### Volume per atom and formation energy of crystals of space group P3m1 that contain sulfur

For 13 crystals of space group P3m1 that contain sulfur, volume per atom and formation energy were computed at the PBE level with GPAW, as listed below. The column of mean atomic mass was taken from the formulas, not computed.

| crystal | volume per atom (Å³) | formation energy (eV/atom) | mean atomic mass (u) |
|---|---|---|---|
| Hg4TeSeS2 | 30.34 | −0.18 | 134.1 |
| ZnHg2Te2S | 31.00 | −0.24 | 125.6 |
| Cd4TeSe2S | 30.12 | −0.57 | 95.9 |
| CoPd3Te2SeS | 18.93 | −0.20 | 93.1 |
| CoPd3Te2S2 | 18.39 | −0.17 | 87.2 |
| ZnSn2SeS2 | 31.46 | −0.43 | 74.3 |
| MnCd2SeS2 | 25.71 | −0.57 | 70.5 |
| MgCd2SeS2 | 26.13 | −0.88 | 65.4 |
| Cu6TeS5 | 18.95 | −0.14 | 55.8 |
| Zn4SeS3 | 20.94 | −0.79 | 54.6 |
| Mg3TeSeS | 27.81 | −1.16 | 51.9 |
| MgCdS2 | 24.46 | −1.05 | 50.2 |
| MnZnSO | 16.79 | −0.93 | 42.1 |

A higher mean atomic mass tends to go with a higher formation energy in this set. Counterexample: Cd4TeSe2S, mean atomic mass 95.9 u, formation energy −0.57 eV/atom, against Cu6TeS5, mean atomic mass 55.8 u, formation energy −0.14 eV/atom. The mean atomic mass is higher for Cd4TeSe2S, the formation energy lower. Of all entries, Cu6TeS5 reaches the highest formation energy (−0.14 eV/atom), while Mg3TeSeS has the lowest (−1.16 eV/atom).

Densities calculated with PBE are usually slightly too low, because the volumes come out slightly larger than measured.